Crystals that contain yttrium: Debye temperature and density

Calculation setup: PBEsol, code GPAW 26.7.0. The table gives Debye temperature and density for 6 crystals that contain yttrium.

```
crystal,elastic Debye temperature (K),density (g/cm³)
YTl3 (Cu3Au type),153.16,11.518
Y3TlC (Pm-3m),361.87,7.011
Y2Se3 (P-3m1),189.69,5.360
YAlN2 (R-3m),658.01,5.300
Y2ScAlN4 (P2/m),688.18,5.270
YVAl6 (I4mm),577.61,3.734
```

As Debye temperature goes up, density mostly goes down: entries with a higher Debye temperature usually show a lower density. Y3TlC goes against this: its Debye temperature is higher than that of Y2Se3 (361.87 K against 189.69 K), yet its density is higher (7.011 g/cm³ against 5.360 g/cm³). The 3 crystals that contain aluminium have a mean density of 4.768 g/cm³, the rest a mean of 7.963 g/cm³. Of all entries, YTl3 has the highest density, at 11.518 g/cm³. YVAl6 has the lowest, at 3.734 g/cm³.